The following table contains the calculated Young's modulus and volume per atom for 14 crystals that contain silver. All values were obtained with WC in SIESTA 5.4.2.

| crystal | Young's modulus (GPa) | volume per atom (Å³) |
|---|---|---|
| Cu5Ag3 (I4/mmm) | 134.4 | 13.575 |
| CuAg3 (Cu3Au type) | 109.7 | 15.580 |
| AgAu (P4/mmm) | 108.0 | 16.863 |
| LuAg (CsCl type) | 101.9 | 21.367 |
| InCu2Ag (P4/mmm) | 95.5 | 15.253 |
| Ag3Sn (Cu3Au type) | 74.0 | 18.485 |
| InAgSeS (R3m) | 68.5 | 20.811 |
| BaAgBi (P6_3/mmc) | 64.9 | 32.149 |
| Li2Ag (P6/mmm) | 46.8 | 15.668 |
| AlGaAg2Te4 (I-4) | 42.3 | 30.130 |
| GaInAg2Te4 (I-4) | 41.0 | 32.137 |
| LiAg2Br3 (Cmmm) | 34.5 | 22.712 |
| Cs2AgAsBr6 (Fm-3m) | 33.1 | 31.964 |
| AgI (zinc blende) | 13.0 | 33.588 |

Of the crystals in the table, Cu5Ag3 had the highest Young's modulus (134.4 GPa) and AgI the lowest Young's modulus (13.0 GPa). In most cases, a larger volume per atom was accompanied by a lower Young's modulus.

An exception was LuAg, whose volume per atom of 21.367 Å³ exceeded the 15.668 Å³ of Li2Ag, while its Young's modulus of 101.9 GPa was higher than the 46.8 GPa of Li2Ag. The mean Young's modulus was 113.2 GPa among the 3 crystals that contain copper and 57.1 GPa among those that did not.